# Table of longitudinal speed of sound and volume per atom for crystals of space group C222_1

Calculations with PET-OMAD-S in UPET give the longitudinal speed of sound and volume per atom of 9 crystals of space group C222_1. The table collects the results.

| crystal | longitudinal speed of sound (km/s) | volume per atom (Å³) |
|---|---|---|
| AlGa2In2Sb5 | 3.73 | 31.0 |
| MgZnCdS3 | 4.92 | 22.0 |
| Ga2CuPSeS | 5.06 | 19.9 |
| Si4GeSn | 5.82 | 22.5 |
| AlGa2AsPN | 6.15 | 17.1 |
| AlGa2In2N5 | 6.54 | 12.7 |
| TiTaSiC3 | 6.59 | 12.4 |
| Si4GeC | 7.87 | 16.3 |
| Si3GeC2 | 8.88 | 13.2 |

The volume per atom spans a range from 12.4 Å³ for TiTaSiC3 to 31.0 Å³ for AlGa2In2Sb5. Crystals with a larger volume per atom tend to have a lower longitudinal speed of sound. The rule is not strict.

Si4GeC is an exception. Its volume per atom is larger than that of AlGa2In2N5 (16.3 Å³ against 12.7 Å³). Yet its longitudinal speed of sound, 7.87 km/s, is higher than that of AlGa2In2N5, 6.54 km/s. The 3 crystals that contain carbon have a mean volume per atom of 14.0 Å³. For the others, the mean is 20.9 Å³.